Calculated band gaps for crystals that contain hafnium

Calculated data: band gaps of 14 crystals that contain hafnium. Method: PBEsol. Program: GPAW. Before these calculations, all structures had been relaxed with r2SCAN. Mean atomic mass does not depend on the calculations. The formula fixes it.

```
crystal        structure  band gap (eV)  mean atomic mass (u)
HfGe3O8             C2/m            2.0                  43.7
Hf4Ti4C5            C2/m            0.0                  74.3
HfTi2Pb3O9          Cmmm            2.0                  69.3
HfSnSe2S2             C2            1.0                  86.5
HfPtP2Cl2           P2/m            0.0                  84.4
HfIr3         Cu3Au type            0.0                 188.8
HfSnO4            P2_1/m            2.8                  60.2
BaSrHfSnO6           I-4            4.0                  61.8
ZrHf2GeO8          I-42m            4.1                  54.1
HfTiS4             P-4m2            0.2                  59.1
Hf3Ge2PbC2          Cmm2            0.0                 114.0
HfTiO4          P2_12_12            2.6                  48.4
ZrHfTi2O8           C222            2.2                  41.1
HfRhAs      half-Heusler            0.4                 118.8
```

The mean atomic mass mostly runs against the band gap. A larger band gap tends to mean a lower mean atomic mass. BaSrHfSnO6 goes against this: its band gap is larger than that of HfGe3O8 (4.0 eV against 2.0 eV), yet its mean atomic mass is higher (61.8 u against 43.7 u).